Calculated values of the maximum atomic spin moment and gap between filled and empty levels for 13 point defects in crystals that contain oxygen are collected in the table. The calculations used HSE06 in VASP. Before these calculations, the structures had been relaxed with another method, r2SCAN.

| crystal | crystal structure | defect | max. spin moment of an atom (μB) | gap between filled and empty levels (eV) |
|---|---|---|---|---|
| BiFeO3 | R3c | Cr-doped, cell of 30 atoms | 4.155 | 2.9 |
| CaFeSeO | Pnma | Fe vacancy, cell of 31 atoms | 3.924 | 1.9 |
| Ni2SiO4 | spinel | N-doped, cell of 28 atoms | 1.712 | 1.1 |
| GaPbBO4 | Pnma | B vacancy, cell of 27 atoms | 0.783 | 1.4 |
| ZrHfSi2O8 | P-4m2 | 12.5% N | 0.578 | 2.2 |
| Mg2Sn3O8 | P6_3mc | Au-doped, cell of 26 atoms | 0.550 | 0.0 |
| SiO2 | P6_322 | Sb-doped, cell of 36 atoms | 0.389 | 1.8 |
| Sn2O3 | – | Sb-doped, sheet, cell of 30 atoms | 0.324 | 1.1 |
| MgMoO4 | P2/c | V-doped, cell of 24 atoms | 0.314 | 0.0 |
| BiSbO4 | Cmmm | Cl-doped, cell of 24 atoms | 0.264 | 0.9 |
| MgTiO3 | R3c | Ta-doped, cell of 40 atoms | 0.258 | 0.0 |
| SrWO4 | I4_1/a | K-doped, cell of 24 atoms | 0.099 | 0.0 |
| La2MgGeO6 | R-3 | Al-doped, cell of 40 atoms | 0.074 | 0.0 |

A larger gap between filled and empty levels mostly goes with a larger maximum atomic spin moment in this table. The tendency does not hold for Cl-doped BiSbO4 and Au-doped Mg2Sn3O8: Cl-doped BiSbO4 has the larger gap between filled and empty levels, 0.9 eV against 0.0 eV, but a smaller maximum atomic spin moment, 0.264 μB against 0.550 μB. Grouping the crystals helps here: the 4 that contain magnesium have a mean gap between filled and empty levels of 0.0 eV, the rest a mean of 1.5 eV.